The table below lists the electron affinity and minimum direct gap of 7 sheets that contain selenium. All values were calculated with HSE06@PBE in GPAW 26.7.0. The calculations start from structures relaxed with another method, rVV10.

```
crystal            form  electron affinity (eV)  minimum direct gap (eV)
GaAsP2Se6  single layer                     4.0                      1.8
SnSe           3 layers                     3.5                      1.4
PbSeO3     single layer                     2.1                      4.9
Sb2Se3     single layer                     4.3                      1.3
WSe2       single layer                     3.2                      2.1
Cd2AsPSe6      4 layers                     4.7                      1.8
MoSe2          3 layers                     3.7                      1.9
```

Of all crystals in the table, PbSeO3 has the largest minimum direct gap, at 4.9 eV. The smallest minimum direct gap belongs to Sb2Se3, at 1.3 eV. Where the electron affinity is larger, the minimum direct gap is usually smaller. One exception is GaAsP2Se6. Its electron affinity of 4.0 eV exceeds the 3.5 eV of SnSe, but its minimum direct gap (1.8 eV) is larger than that of SnSe (1.4 eV).